A table of computed density of states near the Fermi level and Fermi velocity for crystals of three elements

Using revPBE in SIESTA 5.4.2, we computed the density of states near the Fermi level and Fermi velocity of 9 crystals of three elements. The table summarizes these results. The geometries come from an earlier relaxation with PBEsol.

```
crystal  structure  DOS within 0.2 eV of the Fermi level (states/eV per atom)  mean Fermi velocity (×10⁵ m/s)
TiRu2W      P4/mmm                                                      0.683                             4.8
TiNbGe2       Cmmm                                                      0.513                             4.2
HfWN2        P-6m2                                                      0.163                             2.6
In2AsN        P3m1                                                      0.185                             3.8
HfTiN2      P4/mmm                                                      0.395                             7.6
Ta2AsP       P-6m2                                                      0.155                             3.3
NbAlMo        P3m1                                                      0.543                             4.1
Si2GeC         R3m                                                      0.234                             8.2
TaNbP2       P-6m2                                                      0.171                             3.7
```

At 8.2 ×10⁵ m/s, Si2GeC shows the highest Fermi velocity of the set. HfWN2 shows the lowest, with 2.6 ×10⁵ m/s. A higher Fermi velocity usually goes with a higher density of states near the Fermi level in this set. Si2GeC and NbAlMo form an exception. Si2GeC leads in Fermi velocity, with 8.2 ×10⁵ m/s against 4.1 ×10⁵ m/s. Its density of states near the Fermi level is lower nonetheless, with 0.234 states/eV per atom against 0.543 states/eV per atom.